I ran optB88-vdW calculations in CP2K 2026.2 for 11 crystals that contain caesium and collected their transverse speed of sound and Young's modulus in the table below.

\begin{tabular}{lrr}
\hline
crystal & transverse speed of sound (km/s) & Young's modulus (GPa) \\
\hline
CsRbICl (P4mm) & 1.23 & 13 \\
CsRb3H4 (Pm-3m) & 1.79 & 22 \\
Cs2HfI6 (Fm-3m) & 1.19 & 18 \\
Cs2PtI6 (Fm-3m) & 1.16 & 18 \\
CsLaTe2 (R-3m) & 1.76 & 39 \\
CsSnI2Cl (P4/mmm) & 1.47 & 23 \\
Cs2SnI6 (Fm-3m) & 1.15 & 16 \\
Cs3RbH4 (Pm-3m) & 1.59 & 20 \\
CsGeI2Br (Pmmm) & 1.46 & 25 \\
CsBiS2 (R-3m) & 2.04 & 57 \\
CsSnICl2 (P4/mmm) & 1.55 & 24 \\
\hline
\end{tabular}

I see a tendency for the transverse speed of sound to follow the Young's modulus: where the Young's modulus is higher, the transverse speed of sound is mostly higher too. I find that CsGeI2Br and CsRb3H4 break the tendency. CsGeI2Br has the higher Young's modulus (25 GPa to 22 GPa), while its transverse speed of sound, 1.46 km/s, is lower than that of CsRb3H4, 1.79 km/s. CsBiS2 has the highest transverse speed of sound in the table, at 2.04 km/s, and Cs2SnI6 the lowest transverse speed of sound, at 1.15 km/s. Averaged over the 7 crystals that contain iodine, the transverse speed of sound is 1.32 km/s, against 1.79 km/s for the rest.